Listed below are ionisation energy and minimum direct gap of 11 films that contain phosphorus. All values were calculated with PBEsol using Quantum ESPRESSO 7.5. The structures used here had been relaxed with PBE.

```
crystal            crystal structure                    film  ionisation energy (eV)  minimum direct gap (eV)
Al5SbAsP3(100)                     –  8 Å, Sb at the surface                   5.429                    1.166
Al5As2P3(100)                      –  8 Å, As at the surface                   5.608                    1.302
AlGaInP3(010)                   Imm2                   8.0 Å                   5.385                    1.500
Li2ZnCdP2(11-20)                 R3m                   8.4 Å                   4.239                    1.036
B2SbP(11-20)                    P3m1                   8.7 Å                   4.912                    0.639
In3SbP2(100)                    Imm2                   8.7 Å                   5.002                    1.001
GaAlP2(11-20)                    R3m                   7.8 Å                   5.597                    1.656
AlP(110)                 zinc blende                  17.5 Å                   5.701                    1.495
InP(110)                           –  13 Å, P at the surface                   5.193                    0.949
B2PN(11-20)                      R3m                   7.3 Å                   5.073                    0.777
Al5B5As8P2(11-20)                  –   9 Å, P at the surface                   5.000                    0.772
```

The minimum direct gap is largest for GaAlP2(11-20) and smallest for B2SbP(11-20). Ionisation energy and minimum direct gap tend to rise together in this table.

An exception is B2PN(11-20). Its ionisation energy, 5.073 eV, is higher than that of Li2ZnCdP2(11-20), 4.239 eV, but its minimum direct gap, 0.777 eV, is smaller than the 1.036 eV of Li2ZnCdP2(11-20). Split by whether they contain boron, the crystals give mean minimum direct gaps of 0.729 eV for the 3 that do and 1.263 eV for the others.